This table holds calculated volume per atom and density for 6 crystals that contain vanadium. The method is revPBE, and the program is Quantum ESPRESSO 7.5. The mean atomic mass is not a calculated result. It follows from the formula.

```
crystal  structure  volume per atom (Å³)  mean atomic mass (u)  density (g/cm³)
VAlB4         Pmmm                   8.1                    20              4.1
VN       rock salt                   8.8                    32              6.1
VC       rock salt                   9.1                    31              5.8
V2C      CdI2 type                  11.0                    38              5.7
VInO4         Cmmm                  11.8                    38              5.4
BiVO4         Cmmm                  13.3                    54              6.7
```

The volume per atom ranges from 8.1 Å³ for VAlB4 up to 13.3 Å³ for BiVO4. Crystals with a larger volume per atom mostly have a higher mean atomic mass too. Compare VC and VN. The volume per atom of VC is larger, 9.1 Å³ against 8.8 Å³, but its mean atomic mass is lower: 31 u against 32 u.